# Computed volume per atom and density of crystals of two elements

For 13 crystals of two elements, the volume per atom and density given here come from BEEF-vdW calculations run in VASP. Unlike the other columns, the mean atomic mass follows directly from the formula.

<table>
<tr><th>crystal</th><th>structure</th><th>mean atomic mass (u)</th><th>volume per atom (Å³)</th><th>density (g/cm³)</th></tr>
<tr><td>TiCo3</td><td>Cu3Au type</td><td>56.2</td><td>11.79</td><td>7.91</td></tr>
<tr><td>AlRu</td><td>CsCl type</td><td>64.0</td><td>13.62</td><td>7.81</td></tr>
<tr><td>PbSe</td><td>rock salt</td><td>143.1</td><td>30.90</td><td>7.69</td></tr>
<tr><td>CdO</td><td>rock salt</td><td>64.2</td><td>13.91</td><td>7.67</td></tr>
<tr><td>HgSe</td><td>zinc blende</td><td>139.8</td><td>31.92</td><td>7.27</td></tr>
<tr><td>HgTe</td><td>zinc blende</td><td>164.1</td><td>38.35</td><td>7.11</td></tr>
<tr><td>TaS2</td><td>CdI2 type</td><td>81.7</td><td>21.12</td><td>6.42</td></tr>
<tr><td>InTe</td><td>rock salt</td><td>121.2</td><td>32.46</td><td>6.20</td></tr>
<tr><td>HfS2</td><td>CdI2 type</td><td>80.9</td><td>24.16</td><td>5.56</td></tr>
<tr><td>GaAs</td><td>wurtzite</td><td>72.3</td><td>24.17</td><td>4.97</td></tr>
<tr><td>FeI2</td><td>CdI2 type</td><td>103.2</td><td>34.63</td><td>4.95</td></tr>
<tr><td>TiO2</td><td>P4_2/mnm</td><td>26.6</td><td>10.76</td><td>4.11</td></tr>
<tr><td>Al2O3</td><td>R-3c</td><td>20.4</td><td>8.76</td><td>3.87</td></tr>
</table>

Among these crystals, the highest density belongs to TiCo3 and the lowest density to Al2O3. Sorting by density does not bring the mean atomic masses into any clear order. PbSe and CdO nearly match in density, at 7.69 g/cm³ and 7.67 g/cm³, while their mean atomic masses of 143.1 u and 64.2 u are well apart. Averaged over the 3 crystals that contain oxygen, the density is 5.22 g/cm³, compared with 6.59 g/cm³ for the rest.